### Mean nearest-neighbour distance, band gap, density and formation energy of crystals that contain sulfur

Calculated values of mean nearest-neighbour distance, band gap, density and formation energy are given for 13 crystals that contain sulfur. The calculations used vdW-DF-C09 in SIESTA.

| crystal | mean nearest-neighbour distance (Å) | band gap (eV) | density (g/cm³) | formation energy (eV/atom) |
|---|---|---|---|---|
| Mg2SO (P4/mmm) | 2.3927 | 3.10 | 2.86 | -1.980 |
| Sr2CuS2O (Immm) | 2.3591 | 0.00 | 4.45 | -1.904 |
| HfPtS4 (P2/m) | 2.4525 | 0.55 | 7.07 | -1.143 |
| Li2ZnSnS4 (I-42m) | 2.3788 | 1.66 | 3.21 | -1.024 |
| CaSn3Se2S2 (P4/mmm) | 2.9454 | 0.00 | 5.01 | -1.021 |
| MgZn2SeS2 (P3m1) | 2.3954 | 1.75 | 3.75 | -0.981 |
| CaGe4S5 (I4/mmm) | 2.6925 | 0.34 | 3.98 | -0.931 |
| SnS (rock salt) | 2.8990 | 0.00 | 5.14 | -0.680 |
| SnPbSeS (Amm2) | 2.7564 | 0.58 | 7.00 | -0.631 |
| Cd2SeS (Cm) | 2.5709 | 0.83 | 5.21 | -0.623 |
| VWTe2S2 (P3m1) | 2.5052 | 0.00 | 7.42 | -0.594 |
| Bi4Se5S (Pm) | 2.8890 | 0.29 | 7.38 | -0.445 |
| In4Te2SeS (P3m1) | 2.7331 | 0.16 | 5.43 | -0.403 |

Where the formation energy is higher, the density is mostly higher too. CaGe4S5 and HfPtS4 run against this: CaGe4S5 has the higher formation energy (-0.931 eV/atom against -1.143 eV/atom), yet its density is lower, 3.98 g/cm³ against 7.07 g/cm³. The density of VWTe2S2 is the highest in the table, at 7.42 g/cm³, and that of Mg2SO the lowest, at 2.86 g/cm³.